## Table of mean nearest-neighbour distance and elastic constant C13 for crystals of space group P3m1 that contain rhodium

Calculated here with MACE-MPA-0 in MACE: mean nearest-neighbour distance and elastic constant C13 of 9 crystals of space group P3m1 that contain rhodium, one row per crystal.

| crystal | mean nearest-neighbour distance (Å) | C13 (GPa) |
|---|---|---|
| CoRh7Ru6 | 2.6456 | 174.9 |
| Co2PtRh | 2.5664 | 135.1 |
| FeNi2Rh | 2.5453 | 109.8 |
| AlRhIr | 2.5453 | 143.7 |
| Co3Rh2Ru | 2.5281 | 133.8 |
| Co8RhRu | 2.4955 | 112.0 |
| Co2NiRh | 2.4889 | 117.8 |
| Al2CuRh2 | 2.4836 | 91.7 |
| AlNiRh | 2.4740 | 105.8 |

CoRh7Ru6 has the largest mean nearest-neighbour distance of the set, 2.6456 Å, while the smallest mean nearest-neighbour distance is that of AlNiRh, 2.4740 Å. Sorting by elastic constant C13 roughly sorts by mean nearest-neighbour distance as well, with a higher elastic constant C13 usually meaning a larger mean nearest-neighbour distance. Compared with FeNi2Rh, Co2NiRh has a higher elastic constant C13, 117.8 GPa against 109.8 GPa, and nevertheless a smaller mean nearest-neighbour distance, 2.4889 Å against 2.5453 Å.